The table lists 8 crystals of space group R-3m together with their densities of states near the Fermi level, calculated with PBEsol+D3(BJ) in GPAW. The crystal structures had previously been relaxed with r2SCAN. The mean atomic mass given in the table is not a result of the calculations but follows directly from the chemical formula.

| crystal | DOS within 0.2 eV of the Fermi level (states/eV per atom) | mean atomic mass (u) |
|---|---|---|
| Bi | 0.127 | 209.0 |
| CuAuSn | 0.353 | 126.4 |
| AgSbTe2 | 0.245 | 121.2 |
| AgSn | 0.337 | 113.3 |
| InAg | 0.371 | 111.3 |
| InCuSn | 0.385 | 99.0 |
| CuAgSn | 0.314 | 96.7 |
| Li3In2 | 0.211 | 50.1 |

With respect to the density of states near the Fermi level, the extremes are InCuSn at 0.385 states/eV per atom and Bi at 0.127 states/eV per atom. No systematic dependence of the mean atomic mass on the density of states near the Fermi level can be discerned among the crystals listed. The 4 crystals that contain tin have a mean density of states near the Fermi level of 0.347 states/eV per atom. For the remaining crystals the mean is 0.238 states/eV per atom.